We calculate the degree of spin polarisation near the Fermi level and maximum atomic spin moment of 15 crystals that contain iron with revTPSS, using VASP, and collect the results in the table below. A separate PBE relaxation fixed the crystal structures before this step.

| crystal | structure | degree of spin polarisation (%) | max. spin moment of an atom (μB) |
|---|---|---|---|
| MnFe2Pt | Pmm2 | 34.18 | 3.4 |
| FeTe | NiAs type | 35.61 | 2.1 |
| FeAuPd6 | P4/mmm | 36.60 | 3.3 |
| InFe2Co | P4/mmm | 47.37 | 2.6 |
| Fe2CoPd | P4/mmm | 51.46 | 2.9 |
| Sr2Fe2S2OF2 | I4/mmm | 53.56 | 3.4 |
| Fe4N | P-43m | 57.98 | 2.3 |
| FeCoPt | I4mm | 60.65 | 2.9 |
| Fe2CoSi | P4/mmm | 60.76 | 2.3 |
| Fe2Co3Au3 | P-4m2 | 61.27 | 3.0 |
| Ba2TaFeO6 | P4/mmm | 62.39 | 3.6 |
| Fe3Co5 | Pmm2 | 63.75 | 2.7 |
| Fe3CoB4 | Pm | 66.73 | 1.4 |
| Fe2Ni3 | P-3m1 | 69.33 | 2.6 |
| FeO | rock salt | 98.96 | 3.6 |

Averaged over the 3 crystals that contain oxygen, the maximum atomic spin moment comes to 3.5 μB. The other crystals give a mean of 2.6 μB. The degree of spin polarisation near the Fermi level goes up and down with no clear dependence on the maximum atomic spin moment.